Listed in the table are the minimum direct gaps of 11 crystals that contain sodium, computed with PBEsol using the FLEUR code. Keep in mind that a different method, r2SCAN, was used to relax the crystal structures before these calculations were done. Do not mistake the mean atomic mass for a computed property, because it comes straight from the formula of each crystal.

| crystal | mean atomic mass (u) | minimum direct gap (eV) |
|---|---|---|
| NaPF6 (Fm-3m) | 20.99 | 7.48 |
| BaNaHfNbO6 (F-43m) | 52.77 | 2.44 |
| NaTaN2 (R-3m) | 57.99 | 1.86 |
| Cs2NaAlF6 (Fm-3m) | 42.98 | 6.96 |
| NaSrHfNbO6 (F-43m) | 47.80 | 2.50 |
| NaNbO3 (R-3) | 32.78 | 4.12 |
| Na2PtI6 (Fm-3m) | 111.38 | 0.20 |
| NaSrAs (half-Heusler) | 61.84 | 1.39 |
| Na2LiScCl6 (Fm-3m) | 31.06 | 3.69 |
| NaH (rock salt) | 12.00 | 4.51 |
| Na2PtH6 (Fm-3m) | 27.46 | 4.22 |

Crystals with a higher mean atomic mass tend to have a smaller minimum direct gap, although the trend is not strict. One exception is worth pointing out: Cs2NaAlF6 has a higher mean atomic mass than Na2LiScCl6 (42.98 u against 31.06 u), but its minimum direct gap is larger, 6.96 eV compared with 3.69 eV. Of all the crystals in the table, NaPF6 has the largest minimum direct gap, at 7.48 eV, and Na2PtI6 the smallest minimum direct gap, at 0.20 eV.